Calculated shear modulus, elastic constant C12 and elastic constant C11 of crystals that contain tin

For 17 crystals that contain tin we calculated the shear modulus, elastic constant C12 and elastic constant C11 with PET-OMAD-S in UPET, and the results are in the table below.

| crystal | structure | shear modulus (GPa) | C12 (GPa) | C11 (GPa) |
|---|---|---|---|---|
| LiMgSn | half-Heusler | 12 | 27.47 | 51.5 |
| LuHgSn | half-Heusler | 5 | 60.87 | 69.4 |
| MgAg2SnS4 | I-4 | 16 | 51.93 | 69.8 |
| Ge5Sn7 | P3m1 | 20 | 31.74 | 72.4 |
| MgAgSn | half-Heusler | 18 | 51.67 | 76.8 |
| Si5Ge2Sn3 | R3m | 21 | 43.79 | 94.5 |
| LiAgPtSn | F-43m | 18 | 106.18 | 108.1 |
| TiGeSnC | P3m1 | 28 | 63.11 | 111.8 |
| Cu3Sn | Cu3Au type | 35 | 92.36 | 154.1 |
| GeSn4C3 | P-4m2 | 48 | 57.49 | 161.5 |
| Si6SnC | R3m | 51 | 66.20 | 177.4 |
| SnC | zinc blende | 80 | 92.61 | 198.8 |
| Pt6SiGeSn | P-6 | 23 | 228.69 | 247.6 |
| MgZnSn2O6 | R3 | 63 | 130.82 | 282.6 |
| SnSiO4 | I4_1/a | 70 | 182.63 | 394.6 |
| Si4SnC5 | P3m1 | 143 | 101.27 | 399.1 |
| Mo6SnAs | Pm-3 | 115 | 126.53 | 437.1 |

Si4SnC5 comes out with the highest shear modulus, at 143 GPa, while LuHgSn has the lowest shear modulus, at 5 GPa. There is a rough trend that the elastic constant C11 is higher where the shear modulus is higher. GeSn4C3 and Pt6SiGeSn do not follow this. The shear modulus of GeSn4C3 is higher (48 GPa versus 23 GPa), but its elastic constant C11 of 161.5 GPa is lower than the 247.6 GPa of Pt6SiGeSn.